## Sheets that contain indium: ionisation energy, band gap and electron affinity

For 6 sheets that contain indium, the table gives ionisation energy, band gap and electron affinity. The values come from HSEsol calculations run in VASP. The structures used here had earlier been relaxed with PBE+D3(BJ).

<table>
<tr><th>crystal</th><th>form</th><th>ionisation energy (eV)</th><th>band gap (eV)</th><th>electron affinity (eV)</th></tr>
<tr><td>InSe</td><td>turned 180°, Se over a hollow</td><td>6.1</td><td>1.607</td><td>4.482</td></tr>
<tr><td>In2SeS</td><td>2 layers</td><td>6.3</td><td>2.004</td><td>4.338</td></tr>
<tr><td>GaInS2</td><td>2 layers</td><td>6.8</td><td>2.413</td><td>4.377</td></tr>
<tr><td>InS</td><td>single layer</td><td>7.0</td><td>2.763</td><td>4.254</td></tr>
<tr><td>ScInS3</td><td>single layer</td><td>7.1</td><td>1.460</td><td>5.656</td></tr>
<tr><td>In2S3</td><td>parallel, S over a deeper S</td><td>7.3</td><td>1.527</td><td>5.817</td></tr>
</table>

On the whole, band gap runs against electron affinity: where the electron affinity is larger, the band gap tends to be smaller. GaInS2 and In2SeS go against this: GaInS2 has the larger electron affinity of the two (4.377 eV against 4.338 eV), yet its band gap is larger, 2.413 eV against 2.004 eV. InS and ScInS3 mark the two ends of the range in band gap, with 2.763 eV and 1.460 eV.